The Young's modulus, Debye temperature and density in this table rest on calculations with PET-OMat-S+D3(BJ) in UPET and cover 18 crystals that contain oxygen.

| crystal | structure | Young's modulus (GPa) | elastic Debye temperature (K) | density (g/cm³) |
|---|---|---|---|---|
| BeWO4 | F-43m | 77.5 | 352.3 | 3.46 |
| Mg3ZnO4 | P4/mmm | 270.1 | 775.8 | 4.42 |
| Ba6GeO8 | Fm-3m | 102.7 | 327.1 | 5.50 |
| TaV3O10 | P1 | 170.6 | 530.2 | 5.38 |
| ZrSO | P2_13 | 139.7 | 434.5 | 5.01 |
| V2Cd2O7 | Fd-3m | 227.0 | 576.2 | 5.78 |
| Mg3ZnO4 | Pm-3m | 278.1 | 787.7 | 4.42 |
| Zn3CdO4 | Pmm2 | 90.8 | 336.8 | 5.90 |
| Sr2VGaO6 | Fm-3m | 248.2 | 614.2 | 5.60 |
| Sr6GeO8 | Fm-3m | 139.8 | 441.9 | 4.77 |
| Mg4ZnO5 | I4/mmm | 276.4 | 802.9 | 4.25 |
| V2WMoO10 | P-4 | 67.3 | 362.4 | 4.72 |
| K3Cr2AgO8 | P-3m1 | 33.3 | 253.6 | 3.39 |
| Li2ZrSO6 | R3 | 251.7 | 776.6 | 4.21 |
| Hf3VO8 | Cm | 138.3 | 373.2 | 7.12 |
| LaClO | P4/nmm | 91.5 | 314.6 | 5.48 |
| Y2VInO7 | Cm | 74.0 | 332.3 | 4.39 |
| HfSO | P2_13 | 153.9 | 356.6 | 8.35 |

- As a rule, the Young's modulus is higher where the Debye temperature is higher, with some exceptions.
- V2WMoO10 runs against this trend. Its Debye temperature is higher than that of Ba6GeO8 (362.4 K against 327.1 K), yet its Young's modulus is lower (67.3 GPa against 102.7 GPa).
- Averaged over the 3 crystals that contain magnesium, the Young's modulus is 274.9 GPa. The remaining crystals average 133.8 GPa.
- At 278.1 GPa, the Young's modulus of Mg3ZnO4 (Pm-3m) is the highest in the table. The lowest Young's modulus belongs to K3Cr2AgO8, with 33.3 GPa.